For 7 crystals of space group Pm-3m that contain bismuth, the Poisson's ratio, Debye temperature and Young's modulus were calculated with PET-OMAD-S using UPET and are given below.

```
crystal,Poisson's ratio,elastic Debye temperature (K),Young's modulus (GPa)
Bi,0.3065,146,53.9
Sc4BiSb3,0.2709,272,91.6
Sc4Bi3Sb,0.2627,245,90.0
Y4Bi3As,0.2597,235,91.1
Y4BiAs3,0.2578,290,107.8
Sr3BiN,0.1623,293,99.3
Ca3BiN,0.1616,370,119.2
```

A higher Poisson's ratio mostly goes with a lower Debye temperature. Compared with Y4Bi3As, Sc4BiSb3 has a higher Poisson's ratio, 0.2709 against 0.2597, and nevertheless a higher Debye temperature, 272 K against 235 K.